**Defect formation energy and outward shift of the neighbours of point defects in crystals that contain nickel**

For each of 14 point defects in crystals that contain nickel the table gives defect formation energy and outward shift of the neighbours from PBEsol calculations run in VASP.

```
crystal	crystal structure	defect	defect formation energy (eV)	mean outward shift of neighbours (Å)
Li2FeNiO4	I-4m2	Ni-on-Li antisite (site 2 of 2), cell of 32 atoms	3.4	-0.04
Ni2B	I4/mcm	B-on-Ni antisite, cell of 24 atoms	1.0	-0.03
Sc2Ni2BiSb	R3m	Sb-on-Sc antisite (10-fold site), cell of 24 atoms	3.0	0.04
HfNi4As2	P4_2/mnm	Hf-on-Ni antisite, cell of 28 atoms	0.4	0.09
TiCoNiSi6	P3m1	Co-on-Ni antisite, cell of 36 atoms	-0.4	-0.03
Co2NiSi6	P-3m1	Si-on-Co antisite, cell of 36 atoms	3.1	0.13
Al2NiRh	P4/mmm	Ni-on-Rh antisite, cell of 32 atoms	0.9	-0.03
TiNiSi2	P4/mmm	Ni vacancy, cell of 31 atoms	1.1	0.00
CoNi3	Cu3Au type	Ni vacancy, cell of 31 atoms	1.8	-0.03
CaNi2	cubic Laves	Ca-on-Ni antisite, cell of 24 atoms	2.1	0.11
ZnNi2Cu	Heusler	Ni-on-Cu antisite, cell of 32 atoms	0.2	-0.01
CoNiPdSi6	P3m1	Pd-on-Ni antisite, cell of 36 atoms	0.6	0.10
Al4Ni3Pt	P4/mmm	Pt-on-Al antisite (13-fold site), cell of 32 atoms	0.8	0.06
Al2NiRu	P4/mmm	Ni vacancy, −3% biaxial strain in the (001) plane, cell of 31 atoms	1.3	-0.04
```

No consistent trend links outward shift of the neighbours and defect formation energy in these data.

Defect energies are given for neutral defects, with atoms exchanged with the pure elements.